Listed are 12 crystals of two elements together with their density and volume per atom. The values were calculated in Quantum ESPRESSO with PBEsol. The column giving the mean atomic mass follows from the formula and therefore carries no computational uncertainty.

| crystal | structure | mean atomic mass (u) | density (g/cm³) | volume per atom (Å³) |
|---|---|---|---|---|
| AlN | wurtzite | 20.5 | 3.3 | 10.45 |
| PbI2 | CdI2 type | 153.7 | 6.1 | 41.79 |
| TiNi | CsCl type | 53.3 | 6.8 | 13.09 |
| NbTe2 | CdI2 type | 116.0 | 7.5 | 25.59 |
| TiMo | Cmmm | 71.9 | 7.8 | 15.35 |
| HgTe | zinc blende | 164.1 | 7.8 | 34.77 |
| PtSe2 | CdI2 type | 117.7 | 9.9 | 19.67 |
| TiAu | CsCl type | 122.4 | 12.2 | 16.62 |
| AgAu | WC type | 152.4 | 15.0 | 16.83 |
| WC | WC type | 97.9 | 15.8 | 10.26 |
| CuPt | R-3m | 129.3 | 16.0 | 13.40 |
| PdPt | R-3m | 150.8 | 17.0 | 14.72 |

With 41.79 Å³, PbI2 shows the largest volume per atom of the set, while WC, with 10.26 Å³, shows the smallest. Crystals with a higher mean atomic mass tend, on the whole, to have a larger volume per atom as well. One departure from this pattern concerns PdPt and NbTe2. The mean atomic mass of PdPt is higher (150.8 u against 116.0 u), while its volume per atom is smaller (14.72 Å³ against 25.59 Å³). The mean atomic mass hardly distinguishes PbI2 (153.7 u) from PdPt (150.8 u), whereas the volume per atom does, being 41.79 Å³ for the former and 14.72 Å³ for the latter.